Results for crystals that contain nitrogen: minimum direct gap and effective electron mass

For 14 crystals that contain nitrogen, the table gives the minimum direct gap and effective electron mass. These are calculated values, obtained with TASK in VASP 6.6.1. The crystal structures were relaxed beforehand with HSE06.

```
crystal	minimum direct gap (eV)	electron mass (mₑ)
YAlIn2N4 (Cmmm)	1.375	0.156
ScAlIn2N4 (Cmmm)	2.062	0.194
InBN2 (R3m)	1.639	0.217
AlCdNO (Pmc2_1)	2.667	0.281
ZnAlNO (Pmc2_1)	3.788	0.305
Si3Sn3N8 (C2)	2.661	0.308
MgAlNO (Pmc2_1)	5.167	0.352
AlBN2 (R3m)	5.233	0.400
GaBN2 (R3m)	4.448	0.414
Si3Ge3N8 (C2)	4.517	0.417
Si2N2O (Cmc2_1)	7.411	0.468
Hf3Si3N8 (C2)	2.900	0.685
ScBN2 (R3m)	3.601	1.357
HfGeN2O (Cc)	5.120	2.074
```

In this table, Si2N2O has the largest minimum direct gap, at 7.411 eV, and YAlIn2N4 the smallest, at 1.375 eV. There is a tendency for the minimum direct gap and the effective electron mass to rise together, so a larger minimum direct gap usually comes with a larger effective electron mass. The trend does not hold for MgAlNO and Hf3Si3N8. With 5.167 eV against 2.900 eV, MgAlNO has the larger minimum direct gap, and still its effective electron mass, at 0.352 mₑ, is smaller than that of Hf3Si3N8, at 0.685 mₑ. For MgAlNO and HfGeN2O, the minimum direct gap hardly differs (5.167 eV against 5.120 eV), whereas the effective electron mass does (0.352 mₑ against 2.074 mₑ).